This table holds calculated values, not measured ones: the surface energy, work function and mean nearest-neighbour distance of 7 films with (10-10) faces that contain copper, obtained with PBEsol in VASP 6.6.1.

```
crystal         crystal structure    film  surface energy (J/m²)  work function (eV)  mean nearest-neighbour distance (Å)
CuAuSb2(10-10)              P-3m1  11.1 Å                    0.5                4.44                               2.6397
CuBi(10-10)             NiAs type   7.5 Å                    0.5                3.93                               2.6085
CoCuSn2(10-10)              P-3m1   3.4 Å                    1.2                4.52                               2.5044
Cu2Ag(10-10)                P-3m1   7.0 Å                    1.4                4.58                               2.5030
Al2Cu(10-10)                P-3m1  12.3 Å                    1.3                4.14                               2.4842
Cu5Pt(10-10)                P-3m1   6.8 Å                    1.8                4.84                               2.4664
InCuO2(10-10)                R-3m   4.8 Å                    1.4                5.43                               1.8717
```

The largest mean nearest-neighbour distance in the table belongs to CuAuSb2(10-10), at 2.6397 Å, and the smallest to InCuO2(10-10), at 1.8717 Å. On the whole, the mean nearest-neighbour distance is smaller where the surface energy is higher, though not in every case. Cu2Ag(10-10) and Al2Cu(10-10) go against this: with 1.4 J/m² against 1.3 J/m², Cu2Ag(10-10) has the higher surface energy, while its mean nearest-neighbour distance (2.5030 Å) is larger than that of Al2Cu(10-10) (2.4842 Å).